For 16 crystals of three elements, the table gives the mean nearest-neighbour distance and density as calculated with PW91 in SIESTA 5.4.2. The mean atomic mass is not a calculated result but follows from the formula.

| crystal | structure | mean nearest-neighbour distance (Å) | mean atomic mass (u) | density (g/cm³) |
|---|---|---|---|---|
| KLiTe2 | P6_3/mmc | 3.09 | 75 | 3.46 |
| Y2Al3Cd3 | P-6m2 | 2.91 | 74 | 5.00 |
| MgZnTe2 | Pmn2_1 | 2.73 | 86 | 4.41 |
| GaAgTe2 | I-42d | 2.73 | 108 | 5.59 |
| GaCuTe2 | I-42d | 2.62 | 97 | 5.64 |
| LiSbS2 | P2_1/m | 2.57 | 48 | 3.66 |
| Ga2InAs3 | P3m1 | 2.53 | 80 | 5.10 |
| CdPdP4 | Pc | 2.32 | 57 | 5.01 |
| CrCuS2 | R3m | 2.31 | 45 | 4.47 |
| YAl3N4 | R-3m | 2.13 | 28 | 4.65 |
| MgSn2O5 | Cmcm | 2.07 | 43 | 5.11 |
| InCuO | Cmme | 2.03 | 65 | 5.97 |
| Ga5In3N8 | Pm | 2.01 | 50 | 6.21 |
| ZrZnO3 | C2/m | 2.01 | 41 | 4.97 |
| ZrTi3O8 | Cm | 1.94 | 30 | 4.04 |
| InCu7O4 | P2/m | 1.93 | 52 | 5.99 |

At 3.09 Å, the mean nearest-neighbour distance of KLiTe2 is the largest in the table. At 1.93 Å, that of InCu7O4 is the smallest. In most cases, a crystal with a higher mean atomic mass also has a larger mean nearest-neighbour distance. Not all crystals follow this. InCu7O4 has a higher mean atomic mass than YAl3N4 (52 u against 28 u) but a smaller mean nearest-neighbour distance (1.93 Å against 2.13 Å).